### Formation energy and volume per atom of crystals of four elements

For this exercise we computed the formation energy and volume per atom of 10 crystals of four elements with PBE, using GPAW 26.7.0, and collected the results in the following table.

| crystal | structure | formation energy (eV/atom) | volume per atom (Å³) |
|---|---|---|---|
| FeNiSiGe | P2_1 | -0.314 | 12.0 |
| Al3In3Co2Cu2 | Pm | -0.151 | 16.5 |
| BaNiSnTe4 | I-4 | -0.511 | 32.0 |
| TiTaSiGe | Pmmm | -0.332 | 16.0 |
| YScAlN3 | Pmmm | -1.383 | 11.7 |
| Al6Co3AgIr2 | P-3m1 | -0.553 | 13.2 |
| Fe3GeS4O | P-6m2 | -0.226 | 17.2 |
| LiCu2AgTe2 | P-3m1 | -0.200 | 19.8 |
| BaScSiH | P-6m2 | -0.444 | 22.7 |
| Cs4HI2F | Cmmm | -1.470 | 43.9 |

A plot of the volume per atom against the formation energy would show the points scattered without a clear trend. As for the formation energy, the two ends of the range are marked by Al3In3Co2Cu2 with -0.151 eV/atom and by Cs4HI2F with -1.470 eV/atom.